Calculations with PBEsol in GPAW supplied the formation energy and minimum direct gap shown here for 8 crystals that contain selenium. Only the formula is needed for the mean atomic mass, so it is not a result of the calculations.

```
crystal	structure	formation energy (eV/atom)	mean atomic mass (u)	minimum direct gap (eV)
AgBiSe2	R3m	-0.09	119	1.2
ScSbSe3	Cc	-0.85	81	0.9
MgZn2CdSe4	Amm2	-0.72	73	1.2
Mg6Te5Se	P3m1	-0.87	72	2.0
MgCdSeS	Pmm2	-0.95	62	1.6
Mg3TeSe2	P-3m1	-1.09	60	1.3
AlGaCu2Se2S2	C2	-0.62	56	0.9
Mg5TeSe2S2	Imm2	-1.20	47	1.8
```

At -0.09 eV/atom, the formation energy of AgBiSe2 is the highest listed. Mg5TeSe2S2 sits at the other end with -1.20 eV/atom. In general, a higher formation energy goes with a smaller minimum direct gap in this table.

For AgBiSe2 (formation energy -0.09 eV/atom, minimum direct gap 1.2 eV) and ScSbSe3 (formation energy -0.85 eV/atom, minimum direct gap 0.9 eV), the tendency fails: the higher formation energy belongs to AgBiSe2, yet its minimum direct gap is larger. Mean formation energy: -0.97 eV/atom for the 5 crystals that contain magnesium, -0.52 eV/atom for the others.